**Calculated electronic permittivity, elastic constant C12 and Young's modulus of crystals that contain oxygen**

The values in the table come from PBE calculations in VASP 6.6.1 and give the electronic permittivity, elastic constant C12 and Young's modulus of 12 crystals that contain oxygen.

```
crystal             electronic relative permittivity  C12 (GPa)  Young's modulus (GPa)
SrTi2PbO6 (Fm-3m)                              7.445      108.9                 248.49
TiSnPb2O6 (P4/mmm)                             7.157      102.3                 212.54
ScGa2BiO6 (R3)                                 5.555      130.4                 153.84
ScAl2BiO6 (R3)                                 5.241      135.4                 223.75
NaTi2BiO6 (P4mm)                               5.197       34.5                  58.23
Sr2TiSnO6 (P4/mmm)                             5.006       86.5                 238.25
ScIn3O6 (R3)                                   4.873      135.8                 167.45
Mg2ZnCdO4 (P4mm)                               4.649       76.2                 135.14
Ba2MgWO6 (Fm-3m)                               4.508       86.9                 181.82
MgSnO3 (R-3)                                   3.893      113.9                 189.68
Ga2O3 (P-3m1)                                  3.868      187.1                  39.70
Cs2SnH6O6 (R-3)                                2.748       14.0                  13.19
```

The elastic constant C12 is highest for Ga2O3, at 187.1 GPa, and lowest for Cs2SnH6O6, at 14.0 GPa. We find no clear connection between the Young's modulus and the elastic constant C12 of these crystals. The mean elastic constant C12 is 133.9 GPa among the 3 crystals that contain scandium and 90.0 GPa among the others.